Calculations with r2SCAN in GPAW supplied the electron affinity and ionisation energy shown below for 12 single layers. Structural relaxation had been carried out earlier with PBE+D3(BJ).

| crystal | electron affinity (eV) | ionisation energy (eV) |
|---|---|---|
| TiS2 | 5.79 | 5.925 |
| GaCuBr4 | 4.71 | 5.263 |
| HfSe2 | 4.96 | 5.818 |
| HfO2 | 2.86 | 8.289 |
| InSe | 4.25 | 6.297 |
| TiIN | 5.44 | 5.481 |
| CrSiTe3 | 4.29 | 5.089 |
| VS2 | 5.79 | 6.249 |
| CuI | 2.42 | 4.944 |
| Sb2Te3 | 4.10 | 5.019 |
| ZnCdCl4 | 3.46 | 8.230 |
| HfS2 | 5.11 | 6.663 |

Sorting the crystals by electron affinity leaves the ionisation energy without any clear pattern. Splitting the table gives a mean electron affinity of 5.56 eV for the 3 crystals that contain sulfur and of 4.05 eV for all others.